Using r2SCAN in VASP, we obtain the net spin moment per atom, degree of spin polarisation near the Fermi level and density of states near the Fermi level of 9 crystals that contain hafnium. The table below lists the results. Before these calculations, the crystal structures are relaxed with PBE.

\begin{tabular}{lrrrr}
\hline
crystal & structure & net moment per atom (μB) & degree of spin polarisation (\%) & DOS within 0.2 eV of the Fermi level (states/eV per atom) \\
\hline
HfCr2N3 & I4/mmm & 0.973 & 15.77 & 0.23 \\
HfV2O6 & C222 & 0.222 & 100.00 & 0.18 \\
ZrHfCr2N4 & P2/m & 0.513 & 64.09 & 0.22 \\
ZrHf2CrC4 & C2/m & 0.241 & 54.74 & 0.27 \\
Hf3MoSi4 & Pm & 0.090 & 3.91 & 0.38 \\
Hf2CoNi3Si4 & P-4m2 & 0.106 & 1.05 & 0.47 \\
ZrHf2CrN4 & Pmm2 & 0.366 & 14.93 & 0.35 \\
HfCrN2 & P4/mmm & 0.768 & 40.01 & 0.31 \\
Ba2HfVO6 & P4/mmm & 0.100 & 100.00 & 0.20 \\
\hline
\end{tabular}

The table shows no clear relation between the net spin moment per atom and the density of states near the Fermi level.